The table below lists the density of states near the Fermi level and defect formation energy of 11 point defects in crystals that contain oxygen, calculated with r2SCAN in VASP.

```
crystal,crystal structure,defect,DOS within 0.4 eV of the Fermi level (states/eV per atom),defect formation energy (eV)
ThAgPO,P4/nmm,"Th vacancy, cell of 31 atoms",0.349,8.2
Zr4O,Pm-3m,"O vacancy, cell of 39 atoms",0.826,6.5
TaNbV2O8,Cmm2,"O vacancy (site 1 of 4), cell of 23 atoms",0.232,5.8
Ti2NbWO8,Pm,"O vacancy (site 4 of 8), cell of 23 atoms",0.318,5.8
InAuO2,R-3m,"Au-on-In antisite, cell of 28 atoms",0.278,5.6
CaNi3O4,Pm-3n,"O vacancy, cell of 31 atoms",0.385,4.5
NbPbO3,cubic perovskite,"O vacancy, cell of 39 atoms",0.282,4.5
IrRuO4,P-42_1m,"O vacancy (next to 2 Ir and 1 Ru), cell of 23 atoms",0.464,3.7
Ag2P2O7,C2/m,"O vacancy (site 2 of 3), cell of 32 atoms",0.292,3.0
La2BiO2,I4/mmm,"Bi vacancy, cell of 24 atoms",0.219,1.3
Cu6SnO8,Fm-3m,"Sn-on-Cu antisite, cell of 30 atoms",0.429,-0.5
```

For this set of crystals, the density of states near the Fermi level neither rises nor falls consistently with the defect formation energy. At the top of the range for defect formation energy is the Th vacancy in ThAgPO, with 8.2 eV. At the bottom is the Sn-on-Cu antisite in Cu6SnO8, with −0.5 eV.